### Crystals that contain yttrium: density and volume per atom

Values of density and volume per atom for 15 crystals that contain yttrium. They were calculated in MACE with MACE-MPA-0+D3(BJ). The mean atomic mass is not a calculated result. It follows from the formula.

| crystal | structure | mean atomic mass (u) | density (g/cm³) | volume per atom (Å³) |
|---|---|---|---|---|
| Y3AlIn4N8 | C222 | 54.1 | 6.983 | 12.856 |
| YAlSe3 | R32 | 70.6 | 4.877 | 24.023 |
| CsYCdSe3 | Cmcm | 95.2 | 5.138 | 30.765 |
| Y2CdS4 | spinel | 59.8 | 3.952 | 25.116 |
| YScAl2O6 | R3 | 28.4 | 4.409 | 10.689 |
| NaYSe2 | R-3m | 67.5 | 4.504 | 24.870 |
| Y2ZrPbO6 | R32 | 57.2 | 6.372 | 14.912 |
| YAl3N4 | I4/mmm | 28.2 | 4.578 | 10.240 |
| YTaO4 | I-4m2 | 55.6 | 6.173 | 14.967 |
| YScO3 | P3m1 | 36.4 | 4.880 | 12.377 |
| Y3GaO6 | R3 | 43.2 | 5.399 | 13.299 |
| YI3 | C2/m | 117.4 | 4.633 | 42.083 |
| LaYNb2O8 | C2 | 45.1 | 5.645 | 13.278 |
| LaY3Al4O12 | Im-3m | 35.3 | 5.721 | 10.239 |
| Y3InN4 | C2/m | 54.7 | 6.487 | 14.000 |

There is a tendency here. Crystals with a larger volume per atom usually have a higher mean atomic mass. Compare Y2CdS4 with YAlSe3. Y2CdS4 has the larger volume per atom (25.116 Å³ against 24.023 Å³), but its mean atomic mass is lower (59.8 u against 70.6 u). A further case runs against the trend. Y3GaO6 has a larger volume per atom than Y3AlIn4N8 (13.299 Å³ and 12.856 Å³). Even so, the mean atomic mass of Y3GaO6 is lower than that of Y3AlIn4N8 (43.2 u and 54.1 u). The largest volume per atom is that of YI3, at 42.083 Å³. The smallest volume per atom is that of LaY3Al4O12, at 10.239 Å³.